Minimum direct gap and ionisation energy computed for a set of films with (010) faces

The minimum direct gap and ionisation energy of 10 films with (010) faces were computed at the optB88-vdW level with CP2K. The table below collects the results. Before these calculations, the structures had been relaxed with PBEsol.

| crystal | crystal structure | film | minimum direct gap (eV) | ionisation energy (eV) |
|---|---|---|---|---|
| LiGaS2(010) | Pna2_1 | 7.9 Å | 2.8 | 6.58 |
| Y4InN5(010) | Immm | 7.3 Å | 1.0 | 3.71 |
| K4TeC4S3N4(010) | – | 13 Å, Te at the surface | 3.6 | 5.64 |
| Al2O3(010) | Pbcn | 9.6 Å | 2.6 | 6.74 |
| Y2Sc3N5(010) | Immm | 9.3 Å | 0.2 | 3.59 |
| BaH2(010) | Pnma | 8.2 Å | 2.6 | 3.91 |
| ZnCd2Te3(010) | Imm2 | 6.7 Å | 1.6 | 5.21 |
| Sc2AlIn2N5(010) | Imm2 | 4.5 Å | 1.0 | 4.50 |
| AlBN2(010) | Cm | 5.4 Å | 2.3 | 5.32 |
| HfTiO4(010) | P2_1/m | 5.8 Å | 4.1 | 7.84 |

Crystals with a larger minimum direct gap mostly had a higher ionisation energy as well. K4TeC4S3N4(010) was an exception when compared with Al2O3(010). Its minimum direct gap was larger, 3.6 eV against 2.6 eV, and yet its ionisation energy was lower, 5.64 eV against 6.74 eV.